# Survey of formation energy, density and volume per atom across crystals of space group P6_3/mmc

Listed below are 7 crystals of space group P6_3/mmc together with their formation energy, density and volume per atom, each obtained from a PBEsol calculation in Quantum ESPRESSO 7.5.

```
crystal  formation energy (eV/atom)  density (g/cm³)  volume per atom (Å³)
CaHCl                         -1.53              2.6                16.318
ScTaC2                        -0.64              9.1                11.423
GaInS3                        -0.52              4.5                20.937
Rh5B4                         -0.40              9.7                10.613
MoSiN2                        -0.24              7.1                 8.861
MgZn2                         -0.14              5.4                15.796
RuSi                           0.00              6.5                16.576
```

Crystals with a higher density tend, on the whole, to have a smaller volume per atom. One departure from the trend involves ScTaC2 and MoSiN2. The density is 9.1 g/cm³ for ScTaC2 and 7.1 g/cm³ for MoSiN2, whereas the volume per atom is 11.423 Å³ and 8.861 Å³ respectively, so the volume per atom of ScTaC2 is larger despite its higher density.

Although ScTaC2 has the larger volume per atom, it is the denser of the two because its atoms are heavier on average, 62 u against 38 u for MoSiN2. In terms of density, Rh5B4 (9.7 g/cm³) and CaHCl (2.6 g/cm³) mark the two ends of the range.